We calculated the mean nearest-neighbour distance, density of states near the Fermi level and density of 12 crystals of space group Pmm2 with AM05, using VASP. The table shows the results.

| crystal | mean nearest-neighbour distance (Å) | DOS within 0.2 eV of the Fermi level (states/eV per atom) | density (g/cm³) |
|---|---|---|---|
| TaNbN2 | 2.205 | 0.07 | 11.83 |
| CoNiSiGe | 2.352 | 0.52 | 7.74 |
| TaNbRhRu5 | 2.709 | 1.04 | 12.90 |
| AlGaSbN | 2.132 | 0.32 | 5.25 |
| AlGaAsN | 2.092 | 0.16 | 4.81 |
| Ag3Sb | 2.902 | 0.28 | 9.83 |
| SnGeSiC | 2.106 | 0.30 | 5.33 |
| CoCu2Ag | 2.529 | 0.89 | 9.72 |
| Ge7Pb | 2.507 | 0.08 | 5.88 |
| Au3Sb | 2.877 | 0.30 | 15.56 |
| GeSnPbC | 2.360 | 0.35 | 7.25 |
| BSi2N | 1.780 | 0.18 | 3.11 |

As a tendency, the mean nearest-neighbour distance increases with the density, so crystals with a higher density mostly show a larger mean nearest-neighbour distance. TaNbN2 and Ge7Pb break the pattern. The density is 11.83 g/cm³ for TaNbN2 and 5.88 g/cm³ for Ge7Pb, yet the mean nearest-neighbour distance of TaNbN2, 2.205 Å, is smaller than the 2.507 Å of Ge7Pb. The mean nearest-neighbour distance ranges from 1.780 Å for BSi2N to 2.902 Å for Ag3Sb.